This table lists the surface energy and mean nearest-neighbour distance of 8 films with (11-20) faces. The values were calculated with MACE-MPA-0 in MACE 0.3.16.

```
crystal         crystal structure   film  surface energy (J/m²)  mean nearest-neighbour distance (Å)
Re(11-20)                     hcp  6.9 Å                   3.24                                2.523
Sc3AlN4(11-20)               R-3m  7.7 Å                   2.49                                2.080
MgSiO3(11-20)                 R3c  9.8 Å                   0.89                                1.747
ScGaN2(11-20)                R-3m  9.3 Å                   1.84                                2.056
GaInSbN(11-20)               P3m1  7.8 Å                   0.23                                2.160
CaIn2(11-20)             P6_3/mmc  9.7 Å                   0.69                                3.090
In2CS(11-20)                  R3m  3.8 Å                   0.54                                2.208
Y2Se2S(11-20)               P-6m2  6.6 Å                   0.66                                2.669
```

Re(11-20) has a surface energy of 3.24 J/m². This is the highest surface energy in the table. GaInSbN(11-20) has the lowest surface energy, at 0.23 J/m². There is no obvious pattern linking the mean nearest-neighbour distance to the surface energy in these data. The mean surface energy differs between two groups. It is 0.49 J/m² for the 3 crystals that contain indium. It is 1.82 J/m² for the others.